**Results for films with (101) faces: density of states near the Fermi level, surface energy and work function**

This table holds calculated density of states near the Fermi level, surface energy and work function for 12 films with (101) faces. The calculations were done in CP2K at the PBEsol level.

```
crystal,crystal structure,film,DOS within 0.2 eV of the Fermi level (states/eV per atom),surface energy (J/m²),work function (eV)
Al2Cu(101),I4/mcm,9.4 Å,0.41,1.298,4.5
TlCu2S2(101),I4/mmm,7.1 Å,0.45,0.452,5.4
In(101),I4/mmm,12.9 Å,0.49,0.447,3.8
NiRuSi4(101),P4/mmm,9.5 Å,0.52,1.417,5.2
AgO(101),P4_2/mmc,8.3 Å,0.57,0.634,5.6
BaFe2As2(101),I4/mmm,3.7 Å,0.60,0.967,4.2
CaCo2As2(101),I4/mmm,3.7 Å,0.65,1.248,4.3
Ni2B(101),I4/mcm,6.4 Å,0.66,2.729,5.0
TlNi2Se2(101),I4/mmm,3.7 Å,0.78,0.527,4.6
Fe2B(101),I4/mcm,4.8 Å,0.82,3.132,4.1
Ta2Si(101),I4/mcm,9.7 Å,0.82,2.901,4.2
AlPt3(101),I4/mcm,4.5 Å,0.84,2.079,5.4
```

The work function ranges from 3.8 eV for In(101) to 5.6 eV for AgO(101). For this set of crystals, the work function and the surface energy appear to vary independently of each other.